# Calculated ionisation energy, band gap and electron affinity of sheets that contain tantalum

Below you will find 10 sheets that contain tantalum, together with their ionisation energy, band gap and electron affinity. These numbers were calculated using VASP and PBE+D3(BJ).

| crystal | form | ionisation energy (eV) | band gap (eV) | electron affinity (eV) |
|---|---|---|---|---|
| Ta2Mo2O11 | 2 layers | 8.6 | 2.68 | 5.97 |
| TaVO5 | single layer | 8.6 | 1.90 | 6.72 |
| TaReS4 | single layer | 5.7 | 1.34 | 4.33 |
| Ta2Se5 | 2 layers | 6.1 | 0.63 | 5.43 |
| Ta2GaBiSe8 | 2 layers | 5.4 | 0.61 | 4.79 |
| TaIrS4 | single layer | 5.8 | 0.45 | 5.32 |
| Ta2S5 | single layer | 5.9 | 0.25 | 5.63 |
| Ta2ZnS4 | single layer | 5.4 | 0.20 | 5.21 |
| TaNbWS6 | single layer | 5.8 | 0.15 | 5.66 |
| TaWS4 | single layer | 5.7 | 0.00 | 5.60 |

The 6 crystals that contain sulfur have a mean ionisation energy of 5.7 eV, while the rest have a mean of 7.2 eV. Broadly speaking, where the electron affinity is larger, the ionisation energy is higher as well. Not every pair follows this. The ionisation energy of TaNbWS6 (5.8 eV) is lower than that of Ta2Se5 (6.1 eV), even though TaNbWS6 has a larger electron affinity, 5.66 eV against 5.43 eV.